**Calculated density of states near the Fermi level and defect formation energy of point defects in crystals that contain tungsten**

Calculations with r2SCAN in VASP gave the density of states near the Fermi level and defect formation energy listed here for 10 point defects in crystals that contain tungsten.

```json
[
  {"crystal": "NbWSi4", "crystal structure": "Cmmm", "defect": "Si vacancy (next to 3 Nb, 5 Si and 2 W), cell of 35 atoms", "DOS within 0.4 eV of the Fermi level (states/eV per atom)": 0.325, "defect formation energy (eV)": 3.0},
  {"crystal": "Pt2W", "crystal structure": "Immm", "defect": "Pt vacancy, cell of 26 atoms", "DOS within 0.4 eV of the Fermi level (states/eV per atom)": 0.518, "defect formation energy (eV)": 2.4},
  {"crystal": "W3Mo5N8", "crystal structure": "Cm", "defect": "W-on-Mo antisite (site 3 of 3), cell of 32 atoms", "DOS within 0.4 eV of the Fermi level (states/eV per atom)": 0.347, "defect formation energy (eV)": 0.6},
  {"crystal": "TaNb2AlW4", "crystal structure": "P4/mmm", "defect": "W-on-Al antisite, cell of 32 atoms", "DOS within 0.4 eV of the Fermi level (states/eV per atom)": 0.755, "defect formation energy (eV)": -1.0},
  {"crystal": "Ti7WN8", "crystal structure": "P-3m1", "defect": "Ti vacancy (site 1 of 3), cell of 31 atoms", "DOS within 0.4 eV of the Fermi level (states/eV per atom)": 0.464, "defect formation energy (eV)": 2.8},
  {"crystal": "HfTi2WO8", "crystal structure": "Pmm2", "defect": "O vacancy (next to 1 Hf and 2 Ti), cell of 23 atoms", "DOS within 0.4 eV of the Fermi level (states/eV per atom)": 0.170, "defect formation energy (eV)": 6.1},
  {"crystal": "TiNbAl12W2", "crystal structure": "Pmmm", "defect": "W vacancy, cell of 31 atoms", "DOS within 0.4 eV of the Fermi level (states/eV per atom)": 0.249, "defect formation energy (eV)": 0.9},
  {"crystal": "WSiC2", "crystal structure": "P3m1", "defect": "W-on-Si antisite (site 1 of 2), cell of 32 atoms", "DOS within 0.4 eV of the Fermi level (states/eV per atom)": 0.313, "defect formation energy (eV)": 2.4},
  {"crystal": "TaW3Si8", "crystal structure": "P4/mmm", "defect": "O interstitial, cell of 25 atoms", "DOS within 0.4 eV of the Fermi level (states/eV per atom)": 0.177, "defect formation energy (eV)": 0.8},
  {"crystal": "TaWMoN3", "crystal structure": "R3", "defect": "Mo vacancy, cell of 23 atoms", "DOS within 0.4 eV of the Fermi level (states/eV per atom)": 0.251, "defect formation energy (eV)": -1.6}
]
```

- Across the table, the defect formation energy gave no clear indication of the density of states near the Fermi level.
- The lowest defect formation energy in the table belonged to the Mo vacancy in TaWMoN3 (-1.6 eV), the highest to the O vacancy in HfTi2WO8 (6.1 eV).
- The mean defect formation energy was -0.6 eV for the 3 crystals that contain tantalum, against 2.6 eV for the rest.

We considered neutral defects only, and their energies refer to the pure elements as the source and sink of atoms.